## Computed outward shift of the neighbours and maximum shift of a host atom for lutetium vacancies

The table below lists the outward shift of the neighbours and maximum shift of a host atom of 7 lutetium vacancies, all calculated with PBE in the unnamed code.

| crystal | crystal structure | defect | mean outward shift of neighbours (Å) | max. shift of a host atom (Å) |
|---|---|---|---|---|
| RbLuSO | R3m | Lu vacancy, cell of 27 atoms | 0.590 | 0.595 |
| Lu2TaNbO8 | P2 | Lu vacancy (site 1 of 2), cell of 23 atoms | 0.171 | 0.315 |
| LuRu2Si2 | I4/mmm | Lu vacancy, cell of 24 atoms | 0.002 | 0.023 |
| LuVO4 | I4_1/amd | Lu vacancy, cell of 35 atoms | 0.099 | 0.165 |
| LuYSe2F2 | R-3m | Lu vacancy, cell of 23 atoms | 0.050 | 0.068 |
| LuCu5 | F-43m | Lu vacancy, cell of 23 atoms | -0.034 | 0.035 |
| LuYAl2O6 | Imm2 | Lu vacancy, cell of 39 atoms | 0.177 | 0.178 |

The largest maximum shift of a host atom in the table belongs to the Lu vacancy in RbLuSO (0.595 Å), the smallest to the Lu vacancy in LuRu2Si2 (0.023 Å). On the whole, the maximum shift of a host atom is larger where the outward shift of the neighbours is larger. The trend does not hold for the Lu vacancy in LuRu2Si2 and the Lu vacancy in LuCu5. With 0.002 Å, the Lu vacancy in LuRu2Si2 has the larger outward shift of the neighbours (against -0.034 Å for the Lu vacancy in LuCu5), but its maximum shift of a host atom is smaller: 0.023 Å against 0.035 Å. Averaged over the 4 crystals that contain oxygen, the maximum shift of a host atom is 0.313 Å. For the remaining crystals the mean is 0.042 Å.